# Crystals that contain mercury: calculated density and mean nearest-neighbour distance

Calculated values of the density and mean nearest-neighbour distance for 15 crystals that contain mercury are summarized below. The calculations used RPBE as implemented in GPAW. Only the mean atomic mass is not a computed quantity here, as it is determined by the formula.

```
crystal      structure  density (g/cm³)  mean nearest-neighbour distance (Å)  mean atomic mass (u)
AgHgO     half-Heusler             9.94                                 2.60                108.15
ZnHgTeSe           R3m             6.28                                 2.62                118.14
Hg3TeSeS          P3m1             7.09                                 2.72                140.07
Mg2HgSe3         P-3m1             5.86                                 2.82                 81.02
MnHgS2           P-4m2             5.23                                 2.51                 79.91
CdHgTeSe           R3m             6.20                                 2.77                129.89
Hg2TeSe           P3m1             7.13                                 2.80                151.94
MgHgS2           P-4m2             4.64                                 2.53                 72.25
HgPbS2           P-4m2             5.97                                 2.72                117.98
HgSe       zinc blende             7.23                                 2.75                139.78
HgTe          wurtzite             7.07                                 2.92                164.09
MgHgTeSe           R3m             5.33                                 2.71                107.87
CdHgS2           P-4m2             5.68                                 2.61                 94.28
Hg2TeSe          P-4m2             7.17                                 2.81                151.94
MnHg         CsCl type            11.23                                 2.91                127.76
```

A larger mean nearest-neighbour distance is mostly accompanied by a higher mean atomic mass in this set, though not in every case. Compared with Hg3TeSeS, Mg2HgSe3 has a larger mean nearest-neighbour distance (2.82 Å versus 2.72 Å) but a mean atomic mass that is lower (81.02 u versus 140.07 u), contrary to the general tendency. One more departure from the trend concerns MnHg and Hg2TeSe (P3m1), where the crystal with the larger mean nearest-neighbour distance, MnHg at 2.91 Å against 2.80 Å, does not have the expected mean atomic mass: its value of 127.76 u is lower than the 151.94 u found for Hg2TeSe (P3m1). The largest mean nearest-neighbour distance in the table belongs to HgTe (2.92 Å), and the smallest to MnHgS2 (2.51 Å). With almost equal mean nearest-neighbour distances (2.82 Å for Mg2HgSe3, 2.81 Å for Hg2TeSe (P-4m2)), the two crystals still differ distinctly in mean atomic mass: 81.02 u against 151.94 u.

Volumes obtained with RPBE are usually slightly larger than measured, which makes the densities slightly too low.